The values in the following table, the formation energy, density of states near the Fermi level and lattice parameter a of 8 crystals of space group P3m1 that contain nitrogen, were obtained from TPSS calculations in VASP.

```
crystal    formation energy (eV/atom)  DOS within 0.2 eV of the Fermi level (states/eV per atom)  a (Å)
ZrHfNb2N4                      -1.432                                                       0.29  3.081
Al2InAsN2                      -0.329                                                       0.13  3.520
ZrNb2VN4                       -1.200                                                       0.27  2.993
TiTaNbN3                       -1.230                                                       0.45  3.067
HfTi2CN2                       -1.565                                                       0.36  3.108
TaMoN                          -0.450                                                       0.63  3.074
HfTaNbN3                       -1.244                                                       0.42  3.148
GaInAsN                         0.217                                                       0.37  3.595
```

Sorting the crystals by density of states near the Fermi level leaves their lattice parameter a without any recognisable pattern. The highest density of states near the Fermi level belongs to TaMoN (0.63 states/eV per atom) and the lowest to Al2InAsN2 (0.13 states/eV per atom). A mean density of states near the Fermi level of 0.50 states/eV per atom belongs to the 3 crystals that contain tantalum, and one of 0.28 states/eV per atom to all the others.